The numbers below are calculated, not measured. They give electron affinity and minimum direct gap for 14 films with (010) faces, from SCAN runs in VASP. All crystal structures come from an earlier relaxation with PBE.

| crystal | crystal structure | film | electron affinity (eV) | minimum direct gap (eV) |
|---|---|---|---|---|
| MgSiN2(010) | Pna2_1 | 16.2 Å | 2.3 | 3.663 |
| YScInN3(010) | – | 7 Å, Y at the surface | 2.5 | 1.763 |
| Li2ScBiS4(010) | C2/m | 3.8 Å | 2.9 | 3.131 |
| PbCO3(010) | Pnma | 7.9 Å | 3.2 | 3.905 |
| Si2N2O(010) | Cmc2_1 | 11.1 Å | 3.4 | 3.606 |
| AlGa2AsPN(010) | – | 7 Å, As at the surface | 3.6 | 2.058 |
| AlGa2P2N(010) | – | 7 Å, P at the surface | 3.8 | 2.123 |
| Ga5Sb2As3(010) | Cm | 4.2 Å | 3.9 | 1.649 |
| Zn2Cd3TeSe4(010) | Cm | 6.5 Å | 4.0 | 1.861 |
| ZnAs(010) | Pbca | 11.0 Å | 4.0 | 1.287 |
| YSc3Ga2In3N9(010) | – | 7 Å, Ga at the surface | 4.2 | 0.714 |
| Al2InAs3(010) | Imm2 | 6.2 Å | 5.0 | 0.935 |
| NbVO5(010) | Cm | 7.5 Å | 5.1 | 2.356 |
| GeSnO4(010) | Cmmm | 13.3 Å | 6.7 | 1.188 |

MgSiN2(010) has the smallest electron affinity here, 2.3 eV. At the other end is GeSnO4(010), with 6.7 eV. If you sort by minimum direct gap, the electron affinity mostly drops as you go. A larger minimum direct gap tends to mean a smaller electron affinity. Ga5Sb2As3(010) and NbVO5(010) are a counterexample. With 2.356 eV against 1.649 eV, NbVO5(010) has the larger minimum direct gap. But its electron affinity is larger: 5.1 eV, against 3.9 eV for Ga5Sb2As3(010). Another case is Si2N2O(010) against YScInN3(010). With 3.606 eV against 1.763 eV, Si2N2O(010) has the larger minimum direct gap. Even so, its electron affinity is larger: 3.4 eV for Si2N2O(010) and 2.5 eV for YScInN3(010). The 6 crystals that contain nitrogen have a mean electron affinity of 3.3 eV. The others average 4.3 eV.